# Computed band gaps, crystals that contain indium

I ran r2SCANh calculations in the unnamed plane-wave code for 8 crystals that contain indium and collected their band gaps in the table below. The geometries come from an earlier relaxation with r2SCAN. The mean atomic mass in the table is not a calculated result. It follows from the formula.

| crystal | mean atomic mass (u) | band gap (eV) |
|---|---|---|
| InAlN2 (P-4m2) | 42 | 2.19 |
| Sc3Ga2InN6 (P3m1) | 39 | 2.14 |
| Ga5InN6 (P3m1) | 46 | 1.87 |
| Ga2In3P5 (Imm2) | 64 | 1.83 |
| YIn4N5 (C2/m) | 62 | 1.40 |
| Ga2In3N5 (Imm2) | 55 | 1.06 |
| Ga2In3As5 (Imm2) | 86 | 0.73 |
| In2GeTe (I-42d) | 107 | 0.57 |

InAlN2 has the largest band gap in the table, 2.19 eV, and In2GeTe has the smallest band gap, 0.57 eV. As a rule in this table, a higher mean atomic mass goes together with a smaller band gap. Ga2In3P5 and Ga2In3N5 go against this. Ga2In3P5 has the higher mean atomic mass of the two, 64 u compared with 55 u, but its band gap, 1.83 eV, is larger than the 1.06 eV of Ga2In3N5. Down one group, with everything else fixed, the band gap goes up at some steps and down at others: Ga2In3N5 1.06 eV, Ga2In3P5 1.83 eV, Ga2In3As5 0.73 eV.